For 11 crystals of three elements, the volume per atom, band gap and formation energy listed here come from calculations with WC, carried out in SIESTA. The mean atomic mass does not come from the calculations at all but simply from the composition in the formula.

```
crystal   structure  volume per atom (Å³)  mean atomic mass (u)  band gap (eV)  formation energy (eV/atom)
TiMoN2     P6_3/mmc                  9.72                  43.0            0.0                       -1.38
TaCo6W       P4/mmm                 11.44                  89.8            0.0                       -0.19
Ni2SiGe      Pmc2_1                 12.60                  54.5            0.0                       -0.42
Al2CdS4         I-4                 22.18                  42.1            2.9                       -1.00
HfTa2C3       P-3m1                 11.40                  96.1            0.0                       -0.88
ScAlN2         R-3m                  9.84                  25.0            0.7                       -1.88
ScVGe2       Pmn2_1                 16.41                  60.3            0.0                       -0.50
Co3Bi2P2       C2/m                 17.05                  93.8            0.0                       -0.03
Zr2TiN3       P-3m1                 11.09                  45.4            0.0                       -2.16
Zn3SeS2      P6_3mc                 20.71                  56.5            1.7                       -0.73
Mg2SiO4      spinel                  9.52                  20.1            4.7                       -2.86
```

As a rule, crystals with a higher mean atomic mass here also have a higher formation energy, though the pattern is not without exceptions. HfTa2C3 and Ni2SiGe go against the tendency: HfTa2C3 has the higher mean atomic mass of the two (96.1 u against 54.5 u), while its formation energy is lower (-0.88 eV/atom against -0.42 eV/atom). The 3 crystals in the table that contain nitrogen have a mean formation energy of -1.81 eV/atom, compared with -0.83 eV/atom for the rest. Of all the crystals listed, Co3Bi2P2 has the highest formation energy, namely -0.03 eV/atom, and Mg2SiO4 the lowest, namely -2.86 eV/atom. As a rule, WC yields band gaps somewhat smaller than those obtained by measurement.